For 10 crystals of four elements, the table gives the density, mean nearest-neighbour distance and formation energy as calculated with rev-vdW-DF2 using VASP. The mean atomic mass is not a calculated result but follows from the formula.

```
crystal             density (g/cm³)  mean nearest-neighbour distance (Å)  formation energy (eV/atom)  mean atomic mass (u)
PtReTe2Se2 (Pm)                9.54                               2.5706                       −0.07                   132
WMoTe3Se (P2_1/m)              8.44                               2.6400                       −0.26                   124
HgPbSeS (P3m1)                 6.58                               2.6869                       −0.24                   130
Ga3In2As2N3 (R3m)              6.11                               2.1132                       −0.15                    63
Ga2GePbTe2 (C2/m)              5.95                               2.6276                       −0.09                   112
TaV2ReS8 (P2/m)                5.64                               2.3752                       −0.91                    60
ZnCuSn2O4 (P4mm)               5.37                               2.0491                       −1.11                    54
SiPbS2F2 (Pmn2_1)              4.54                               2.0351                       −1.50                    56
Si7Ge4SnC4 (P3m1)              4.35                               2.1826                        0.17                    41
SiSnSe2F2 (Pmn2_1)             4.21                               2.0970                       −1.32                    57
```

As a rule, the density is higher where the mean atomic mass is higher, with some exceptions. SiSnSe2F2 runs against this: its mean atomic mass is higher than that of ZnCuSn2O4 (57 u against 54 u), yet its density is lower (4.21 g/cm³ against 5.37 g/cm³). SiSnSe2F2 has heavier atoms than ZnCuSn2O4 and is still less dense. This follows from its larger volume per atom, 22.556 Å³ against 16.641 Å³, with density being mean atomic mass over volume per atom.